Crystals that contain copper, densities of states near the Fermi level

Calculated densities of states near the Fermi level for 17 crystals that contain copper (revTPSS, VASP 6.6.1). Before these runs the structures were relaxed with a different method, r2SCAN. Unlike the other columns, the mean atomic mass follows from the formula alone.

\begin{tabular}{lrrr}
\hline
crystal & structure & DOS within 0.2 eV of the Fermi level (states/eV per atom) & mean atomic mass (u) \\
\hline
Al5Cu & P4/mmm & 0.397 & 33.08 \\
Al5Ni3CuRh & P4mm & 0.358 & 47.74 \\
CuS & P6\_3mc & 0.803 & 47.80 \\
Cu3AsS4 & P-43m & 0.294 & 49.23 \\
Al6CuIr & P-6m2 & 0.327 & 52.21 \\
Al6CuPt & P4/mmm & 0.360 & 52.56 \\
Al3Cu2Pt & Fmm2 & 0.344 & 67.19 \\
Cu7Rh & P-6m2 & 0.402 & 68.47 \\
Cu7Ag & P-6m2 & 0.316 & 69.09 \\
BaSrCuP2 & Cmc2\_1 & 0.588 & 70.09 \\
Nb2Cu3 & I4/mmm & 0.663 & 75.29 \\
Cu6Pt & R-3m & 0.329 & 82.34 \\
CuRh & Cmmm & 1.254 & 83.23 \\
Nb6CoCu & Pm-3 & 0.960 & 84.99 \\
CoCu2PbSe4 & I-42m & 0.395 & 88.64 \\
SrCu2Sb2 & P4/nmm & 0.303 & 91.65 \\
CuPd2Sn & Heusler & 0.386 & 98.77 \\
\hline
\end{tabular}

The density of states near the Fermi level does not follow the mean atomic mass in any obvious way across these crystals. The mean atomic mass hardly differs between Al5Ni3CuRh (47.74 u) and CuS (47.80 u), yet the density of states near the Fermi level does: 0.358 states/eV per atom against 0.803 states/eV per atom. The highest density of states near the Fermi level in the table is that of CuRh (1.254 states/eV per atom), the lowest that of Cu3AsS4 (0.294 states/eV per atom).